Each row of the table is one of 14 crystals of space group R-3m, and the columns give its net spin moment per atom and formation energy. The numbers were calculated in Quantum ESPRESSO with PBE.

| crystal | net moment per atom (μB) | formation energy (eV/atom) |
|---|---|---|
| Mn3Cu2O5 | 1.30 | -1.01 |
| AlInFe2Co4 | 1.27 | -0.11 |
| NaFeO2 | 1.24 | -1.38 |
| AlInCo4Ru2 | 1.11 | 0.07 |
| FeNi2Pt | 1.06 | -0.03 |
| CrCo3 | 1.00 | 0.12 |
| Li3NbFe3O8 | 0.93 | -1.76 |
| In2Co3 | 0.78 | 0.12 |
| Co2Cu2Ag | 0.68 | 0.17 |
| CoAg3 | 0.44 | 0.26 |
| Li2NbV3O8 | 0.40 | -2.36 |
| Li3FeNi3O8 | 0.20 | -1.26 |
| Ni2Cu5 | 0.07 | 0.01 |
| NiO | 0.00 | -0.60 |

Sorting by net spin moment per atom does not put the crystals in any recognisable order of formation energy. The net spin moment per atom ranges from 0.00 μB for NiO to 1.30 μB for Mn3Cu2O5.